### Comparing volume per atom and density among crystals that contain calcium

For 8 crystals that contain calcium, the volume per atom and density were computed with PET-MAD-S 1.6. The program used was UPET 0.3.1. The table summarises the results. Only the mean atomic mass is not a calculated quantity here, as it follows from the formula.

| crystal | mean atomic mass (u) | volume per atom (Å³) | density (g/cm³) |
|---|---|---|---|
| CaZnSnSe4 (Aem2) | 77 | 28.33 | 4.522 |
| Ca3TeC (Pm-3m) | 52 | 24.90 | 3.466 |
| Rb3Ca2Cl7 (I4/mmm) | 49 | 32.34 | 2.502 |
| SrCaPCl (P4/mmm) | 49 | 27.20 | 2.963 |
| CaZn2N2 (P-3m1) | 40 | 12.29 | 5.373 |
| CaCl2 (Pnma) | 37 | 23.12 | 2.657 |
| Ca2SiO4 (Pnma) | 25 | 13.72 | 2.979 |
| CaAl2C2 (P2/m) | 24 | 14.62 | 2.682 |

- Broadly speaking, the volume per atom increases with the mean atomic mass in this set, so that a higher mean atomic mass generally means a larger volume per atom.
- The trend does not hold for CaZn2N2 and CaAl2C2. Although the mean atomic mass of CaZn2N2 is higher (40 u compared with 24 u), its volume per atom of 12.29 Å³ is smaller than the 14.62 Å³ of CaAl2C2.
- The volume per atom ranges from 12.29 Å³ for CaZn2N2 to 32.34 Å³ for Rb3Ca2Cl7.
- Of the crystals in the table, 3 contain chlorine. Their mean volume per atom is 27.55 Å³, whereas the remaining crystals have a mean of 18.77 Å³.